Calculated bulk modulus, Young's modulus, density and Debye temperature of crystals that contain nitrogen

Listed below are the bulk modulus, Young's modulus, density and Debye temperature of 16 crystals that contain nitrogen. None of the values is taken from experiment: each was calculated with PET-MAD-S 1.6, with UPET used for the runs.

```
crystal      structure  bulk modulus (GPa)  Young's modulus (GPa)  density (g/cm³)  elastic Debye temperature (K)
Ta2VN3             R32              338.40                 533.77            12.38                            636
Ta2NbN3          P-6m2              275.78                 523.02            12.75                            618
NbVN2             Pmm2              272.55                 527.49             7.30                            850
TaNbVN3            P-6              262.56                 394.81             9.44                            613
Ti4VC2N3           R3m              254.91                 395.21             5.34                            849
Hf2VCN2           Immm              242.71                 349.59            11.27                            522
Sc2Al3InN6        C2/m              219.06                 397.25             5.03                            871
Zr2SnN4           Imma              210.21                 233.25             6.31                            526
AlIn2N3           Immm              207.75                 307.11             7.38                            602
YSc4AlIn2N8       C2/m              195.39                 300.81             5.63                            673
TiAlN2             R3m              195.01                 262.63             3.79                            771
Ga2InAsN2         Imm2              117.18                 114.82             6.20                            349
Ba2VSbN4          P4mm              103.93                 124.96             6.24                            361
Al2GaP2N          P3m1               99.67                 144.71             3.27                            541
Ga2In2N3F3          R3               94.32                 119.80             5.71                            397
Al3SbPN           P3m1               79.74                  71.61             3.57                            341
```

Crystals with a higher density are generally found to have a higher bulk modulus as well, although the trend is not followed in every case. An exception to this is found in Ba2VSbN4 and Sc2Al3InN6. The density of Ba2VSbN4 is higher (6.24 g/cm³ against 5.03 g/cm³), yet its bulk modulus is lower, at 103.93 GPa compared with 219.06 GPa. For the 3 crystals that contain tantalum, the density averages 11.52 g/cm³. The remaining crystals average 5.93 g/cm³.